For 10 crystals that contain lead I computed the formation energy and band gap with PBE in Quantum ESPRESSO 7.5, and the results are collected in the table below. The mean atomic mass column comes straight from the chemical formula rather than from the calculations.

| crystal | structure | formation energy (eV/atom) | band gap (eV) | mean atomic mass (u) |
|---|---|---|---|---|
| SiPb | I-4m2 | 0.56 | 0.00 | 117.64 |
| InPb2N | Cmcm | 0.41 | 0.00 | 135.81 |
| Pb6Te2SeS3 | P2/m | -0.47 | 0.24 | 139.46 |
| SnPb4Se5 | R-3m | -0.54 | 0.24 | 134.24 |
| LiPbBO4 | I-4 | -1.67 | 1.32 | 41.28 |
| Pb6SeS5 | P-3m1 | -0.56 | 0.47 | 123.54 |
| BaPb | Cmcm | -0.60 | 0.00 | 172.26 |
| Rb2SnPbI6 | P4/mmm | -1.04 | 0.84 | 125.82 |
| SrPbF4 | R-3m | -3.16 | 4.65 | 61.80 |
| CsInPb2F6 | R3 | -2.32 | 3.62 | 77.61 |

The formation energy and the band gap broadly run against each other here: where the first is higher, the second is usually smaller. This does not hold for Pb6Te2SeS3 and BaPb: the formation energy of Pb6Te2SeS3 is higher (-0.47 eV/atom compared with -0.60 eV/atom), but its band gap is larger, 0.24 eV against 0.00 eV.